I calculated the bulk modulus, density, lattice parameter a and transverse speed of sound for 10 crystals of space group P31m that contain nitrogen with MACE-MPA-0, using MACE, and list the results below.

```
crystal       bulk modulus (GPa)  density (g/cm³)  a (Å)  transverse speed of sound (km/s)
AlIn5N6                   123.33             6.30  6.075                               3.1
Al2Ga3InP3N3               87.77             4.44  6.136                               3.2
Al3B3Sb2PN3                92.24             4.31  5.759                               3.2
Mg3SiGe2P3N3              101.02             3.25  6.173                               3.6
Ga6PN5                    114.58             5.54  5.754                               3.6
Al3B3SbP2N3               100.52             3.68  5.653                               3.9
Al3Ga2InN6                167.87             4.91  5.582                               4.5
Al5InN6                   176.28             4.05  5.541                               5.0
B6AsP2N3                  199.90             3.61  5.072                               5.0
Al5GaN6                   177.98             3.68  5.442                               5.4
```

Where the lattice parameter a is larger, the transverse speed of sound tends to be lower. Mg3SiGe2P3N3 and AlIn5N6 go against this: Mg3SiGe2P3N3 has the larger lattice parameter a of the two (6.173 Å against 6.075 Å), yet its transverse speed of sound is higher (3.6 km/s against 3.1 km/s).

Taking only the 6 crystals that contain phosphorus, the mean transverse speed of sound is 3.8 km/s, compared with 4.5 km/s for all other entries. Al5GaN6 has the highest transverse speed of sound in the table, at 5.4 km/s, and AlIn5N6 the lowest, at 3.1 km/s. The calculations do not establish that each of these crystals can be made, and some of them are purely hypothetical.